Data on density and volume per atom for crystals that contain germanium

For 10 crystals that contain germanium, the density and volume per atom were calculated with MACE-MPA-0 using MACE 0.3.16 and are given below. The mean atomic mass is not a calculated result but follows from the chemical formula.

```
crystal    structure  mean atomic mass (u)  density (g/cm³)  volume per atom (Å³)
GeS          WC type                 52.34             4.24                20.486
TiGe3O8         P3m1                 32.81             2.45                22.226
SiGe7          I-42m                 67.06             4.86                22.902
Ge2Sn         P6/mmm                 87.99             6.59                22.158
GeSn3C2       C222_1                 75.46             6.24                20.072
TaWSi2Ge2       Amm2                 94.37            10.64                14.723
Pt2SiGe           Cm                122.72            12.76                15.973
GaGePbH         P3m1                 87.64             7.19                20.237
LiCo2Ge      Heusler                 49.36             7.33                11.184
Hf2Ge3O10       C2/m                 48.99             7.36                11.057
```

With 22.902 Å³, SiGe7 shows the largest volume per atom. Hf2Ge3O10 shows the smallest, with 11.057 Å³. A larger volume per atom mostly goes with a lower density. Compared with LiCo2Ge, Pt2SiGe has a larger volume per atom, 15.973 Å³ against 11.184 Å³, and nevertheless a higher density, 12.76 g/cm³ against 7.33 g/cm³. Pt2SiGe is the denser of the two despite its larger volume per atom, because its mean atomic mass is higher: 122.72 u against 49.36 u for LiCo2Ge. A nearly equal volume per atom does not imply a similar density: TiGe3O8 and Ge2Sn show 22.226 Å³ and 22.158 Å³, but 2.45 g/cm³ and 6.59 g/cm³.